# Calculated lattice parameters a of crystals of space group R-3m that contain carbon

We calculate the lattice parameters a of 10 crystals of space group R-3m that contain carbon with vdW-DF-C09, using SIESTA 5.4.2, and collect the results in the table below. The mean atomic mass is not a result of the calculations. It follows directly from the formula.

```
crystal,mean atomic mass (u),a (Å)
Hf5Al2C3,98.24,3.26
Hf5C2N3,95.85,3.22
Zr4WC5,60.88,3.26
Zr5Al2C3,54.61,3.31
Zr5C2N3,52.22,3.26
Ti5Al2C3,32.93,3.06
CrPC,31.66,2.63
Ti5C2N3,30.54,3.01
SiC,20.05,2.87
C,12.01,2.49
```

In general, a larger lattice parameter a goes with a higher mean atomic mass in this table. Zr5Al2C3 and Hf5Al2C3 go against the tendency. The lattice parameter a of Zr5Al2C3 is larger (3.31 Å, compared with 3.26 Å), and still its mean atomic mass is lower: 54.61 u compared with 98.24 u. Split the table into the 3 crystals that contain zirconium and the rest. The mean lattice parameter a is 3.28 Å in the first group and 2.93 Å in the second. The lattice parameter a ranges from 2.49 Å for C up to 3.31 Å for Zr5Al2C3. Only one element changes in Ti5C2N3 3.01 Å, Zr5C2N3 3.26 Å, Hf5C2N3 3.22 Å, moving down its group, yet the lattice parameter a goes up at some steps and down at others.